For 11 crystals of four elements we compute the density and isotopically pure lattice thermal conductivity at 300 K with PET-MAD-S 1.6, using UPET 0.3.1, and collect the results in the table below.

```json
[
  {"crystal": "ZnAlNO", "structure": "Pmc2_1", "density (g/cm³)": 4.616, "lattice thermal conductivity at 300 K, single isotopes (W/(m K))": 29},
  {"crystal": "LaBi2ClO4", "structure": "P4/mmm", "density (g/cm³)": 7.603, "lattice thermal conductivity at 300 K, single isotopes (W/(m K))": 4},
  {"crystal": "YBi2ClO4", "structure": "P4/mmm", "density (g/cm³)": 7.523, "lattice thermal conductivity at 300 K, single isotopes (W/(m K))": 6},
  {"crystal": "Al2Ga2SbP3", "structure": "Amm2", "density (g/cm³)": 3.774, "lattice thermal conductivity at 300 K, single isotopes (W/(m K))": 25},
  {"crystal": "Ba2ZrTiO6", "structure": "Fm-3m", "density (g/cm³)": 6.167, "lattice thermal conductivity at 300 K, single isotopes (W/(m K))": 6},
  {"crystal": "MgSnAsP", "structure": "I2_12_12_1", "density (g/cm³)": 3.905, "lattice thermal conductivity at 300 K, single isotopes (W/(m K))": 13},
  {"crystal": "ZnBeTeSe", "structure": "P3m1", "density (g/cm³)": 5.100, "lattice thermal conductivity at 300 K, single isotopes (W/(m K))": 22},
  {"crystal": "LuBi2ClO4", "structure": "P4/mmm", "density (g/cm³)": 8.776, "lattice thermal conductivity at 300 K, single isotopes (W/(m K))": 5},
  {"crystal": "CdHgSeS", "structure": "Pmm2", "density (g/cm³)": 6.401, "lattice thermal conductivity at 300 K, single isotopes (W/(m K))": 1},
  {"crystal": "Al2GaInN4", "structure": "I-4", "density (g/cm³)": 5.183, "lattice thermal conductivity at 300 K, single isotopes (W/(m K))": 59},
  {"crystal": "AlGa3As2P2", "structure": "R3m", "density (g/cm³)": 4.317, "lattice thermal conductivity at 300 K, single isotopes (W/(m K))": 34}
]
```

On the whole, the density falls as the isotopically pure lattice thermal conductivity at 300 K rises, although the trend admits exceptions. Al2GaInN4 and MgSnAsP depart from the trend. With an isotopically pure lattice thermal conductivity at 300 K of 59 W/(m K), Al2GaInN4 exceeds MgSnAsP (13 W/(m K)), yet the density of Al2GaInN4, 5.183 g/cm³, is higher than that of MgSnAsP, 3.905 g/cm³. Likewise, LuBi2ClO4 reaches a higher isotopically pure lattice thermal conductivity at 300 K than CdHgSeS (5 W/(m K) versus 1 W/(m K)) and still has a higher density, with 8.776 g/cm³ against 6.401 g/cm³.